10 crystals of space group R3m that contain arsenic with their band gaps, calculated with HSE06 in VASP. Prior structure relaxation: r2SCAN. The mean atomic mass is not a calculated result. It follows from the formula.

| crystal | mean atomic mass (u) | band gap (eV) |
|---|---|---|
| Al3B2As2P3 | 34.5 | 1.236 |
| Al3B2As3P2 | 38.9 | 1.289 |
| Al2AsP | 40.0 | 2.066 |
| B5Sb2AsP2 | 43.4 | 0.995 |
| Al5SbAs3P | 51.2 | 1.125 |
| Al2In2AsP3 | 56.4 | 1.525 |
| Al7Sb2As5 | 57.6 | 1.112 |
| GaIn2As2P5 | 60.4 | 0.000 |
| Al4GaSb2As3 | 64.6 | 0.865 |
| AlGa4Sb2As3 | 77.4 | 0.318 |

Al2AsP has the largest band gap (2.066 eV), and GaIn2As2P5 has the smallest band gap (0.000 eV). Crystals with a higher mean atomic mass mostly have a smaller band gap.

For Al2AsP the mean atomic mass is higher than for Al3B2As2P3 (40.0 u, 34.5 u), but the band gap is larger (2.066 eV, 1.236 eV). Likewise, Al2In2AsP3 has a higher mean atomic mass than B5Sb2AsP2 (56.4 u against 43.4 u) but a larger band gap (1.525 eV against 0.995 eV). Averaged over the 3 crystals that contain gallium, band gap is 0.394 eV. The remaining crystals average 1.335 eV.